Here are volumes per atom for 9 crystals that contain silicon. The calculations used PBE and were carried out in VASP 6.6.1. The mean atomic mass is not a result of the calculations. It follows from the formula.

| crystal | structure | mean atomic mass (u) | volume per atom (Å³) |
|---|---|---|---|
| SiC3 | Cu3Au type | 16.03 | 8.30 |
| Si2N | P2/m | 23.39 | 12.26 |
| ScSi2 | P6/mmm | 33.71 | 16.93 |
| Hf4Si4HO16 | C2 | 43.33 | 10.63 |
| Si3Te | Cu3Au type | 52.96 | 18.99 |
| SiBr | P6/mmm | 53.99 | 30.53 |
| WSi2 | I4_1md | 80.00 | 16.50 |
| PtSiGe4 | F-43m | 85.61 | 18.96 |
| Lu4SiF | P4/mmm | 124.49 | 24.13 |

The mean atomic masses mostly follow the volumes per atom. A crystal with a larger volume per atom usually has a higher mean atomic mass. Si3Te and WSi2 are one exception to this. The volume per atom of Si3Te is larger (18.99 Å³ against 16.50 Å³). Its mean atomic mass is lower (52.96 u against 80.00 u). A further case runs against the tendency. For SiBr, the volume per atom is 30.53 Å³, and for PtSiGe4 it is 18.96 Å³. The mean atomic mass of SiBr is lower, at 53.99 u compared to 85.61 u for PtSiGe4. The volume per atom ranges from 8.30 Å³ for SiC3 to 30.53 Å³ for SiBr.